Computed minimum direct gap, ionisation energy and surface energy relative to the bulk and H2 of films that contain germanium

For this part of the report, 6 films that contain germanium were calculated with LDA in GPAW, and their minimum direct gap, ionisation energy and surface energy relative to the bulk and H2 are given in the table.

| crystal | crystal structure | film | minimum direct gap (eV) | ionisation energy (eV) | surface energy against bulk and H2 (J/m²) |
|---|---|---|---|---|---|
| GeSn(10-10) | wurtzite | 7.4 Å, H-capped | 0.810 | 4.605 | 0.339 |
| SiGe4(100) | C2/m | 11.4 Å, H-capped | 1.038 | 4.665 | 0.335 |
| SiGe2(100) | Pmn2_1 | 7.8 Å, H-capped | 1.111 | 4.640 | 0.228 |
| SiGeSn2(11-20) | R3m | 6.3 Å, H-capped | 1.243 | 4.849 | 0.136 |
| Si3Ge(11-20) | P3m1 | 7.7 Å, H-capped | 1.946 | 4.949 | 0.163 |
| SiGe2Sn(11-20) | P3m1 | 6.1 Å, H-capped | 2.050 | 5.140 | 0.250 |

When the crystals were compared, those with a higher ionisation energy mostly also had a larger minimum direct gap. SiGe4(100) and SiGe2(100) went against this. With 4.665 eV, SiGe4(100) had a higher ionisation energy than SiGe2(100), which had 4.640 eV. Even so, the minimum direct gap of SiGe4(100), 1.038 eV, was smaller than that of SiGe2(100), 1.111 eV.